# Formation energy, density and volume per atom of crystals that contain cobalt

Calculations with PBEsol in CP2K 2026.2 give the formation energy, density and volume per atom of the 10 crystals that contain cobalt listed in the table below. The mean atomic mass in the table is not a result of the calculations. It follows directly from the formula.

```json
[
  {"crystal": "TaNbCo6", "structure": "Fm-3m", "formation energy (eV/atom)": -0.187, "mean atomic mass (u)": 78.43, "density (g/cm³)": 11.25, "volume per atom (Å³)": 11.6},
  {"crystal": "TiTaNb2Co8", "structure": "R3m", "formation energy (eV/atom)": -0.226, "mean atomic mass (u)": 73.84, "density (g/cm³)": 10.16, "volume per atom (Å³)": 12.1},
  {"crystal": "Co5Si3Ge2", "structure": "P2/m", "formation energy (eV/atom)": -0.250, "mean atomic mass (u)": 52.42, "density (g/cm³)": 7.73, "volume per atom (Å³)": 11.3},
  {"crystal": "ScCo6Ge6", "structure": "P6/mmm", "formation energy (eV/atom)": -0.348, "mean atomic mass (u)": 64.18, "density (g/cm³)": 8.26, "volume per atom (Å³)": 12.9},
  {"crystal": "Co2PdSi6", "structure": "P-3m1", "formation energy (eV/atom)": -0.441, "mean atomic mass (u)": 43.64, "density (g/cm³)": 5.32, "volume per atom (Å³)": 13.6},
  {"crystal": "Co2IrSi6", "structure": "P-3m1", "formation energy (eV/atom)": -0.475, "mean atomic mass (u)": 53.18, "density (g/cm³)": 6.55, "volume per atom (Å³)": 13.5},
  {"crystal": "Ti4Co7Ge6", "structure": "Im-3m", "formation energy (eV/atom)": -0.492, "mean atomic mass (u)": 61.16, "density (g/cm³)": 7.88, "volume per atom (Å³)": 12.9},
  {"crystal": "CaCo2As2", "structure": "I4/mmm", "formation energy (eV/atom)": -0.529, "mean atomic mass (u)": 61.56, "density (g/cm³)": 6.35, "volume per atom (Å³)": 16.1},
  {"crystal": "NbCo2MoSi2", "structure": "Pmn2_1", "formation energy (eV/atom)": -0.616, "mean atomic mass (u)": 60.48, "density (g/cm³)": 7.89, "volume per atom (Å³)": 12.7},
  {"crystal": "Zr3Co2WSi3", "structure": "Amm2", "formation energy (eV/atom)": -0.758, "mean atomic mass (u)": 73.29, "density (g/cm³)": 7.99, "volume per atom (Å³)": 15.2}
]
```

- The formation energy spans a range from -0.758 eV/atom for Zr3Co2WSi3 up to -0.187 eV/atom for TaNbCo6.
- On the whole, the formation energy is lower where the volume per atom is larger. This is a tendency, not a strict law.
- Compare Co2PdSi6 with NbCo2MoSi2. The volume per atom is 13.6 Å³ for Co2PdSi6 and 12.7 Å³ for NbCo2MoSi2, so that of Co2PdSi6 is larger. Even so, the formation energy of Co2PdSi6, -0.441 eV/atom, is higher than that of NbCo2MoSi2, -0.616 eV/atom.